This table gives lattice parameter c and band gap for 6 crystals of space group I4/mmm that contain nitrogen. They were computed in SIESTA at the WC level. The column of mean atomic mass is derived from the formula alone and involves no calculation.

```
crystal   c (Å)  mean atomic mass (u)  band gap (eV)
YSc2N3   13.815                  36.8            0.0
Sc2GaN3  13.210                  33.6            0.3
Sc2AlN3  13.003                  26.5            0.2
Sc2BN3   11.446                  23.8            0.0
Hf2N2O   10.864                  80.2            1.8
Li2CN2    8.664                  10.8            3.9
```

The band gap and the lattice parameter c tend to move in opposite directions: a larger band gap usually goes with a smaller lattice parameter c. Sc2GaN3 departs from this pattern relative to Sc2BN3. Its band gap is larger, 0.3 eV against 0.0 eV, while its lattice parameter c is larger, 13.210 Å against 11.446 Å. Going down the group gives a band gap that rises throughout: Sc2BN3 0.0 eV, Sc2AlN3 0.2 eV, Sc2GaN3 0.3 eV.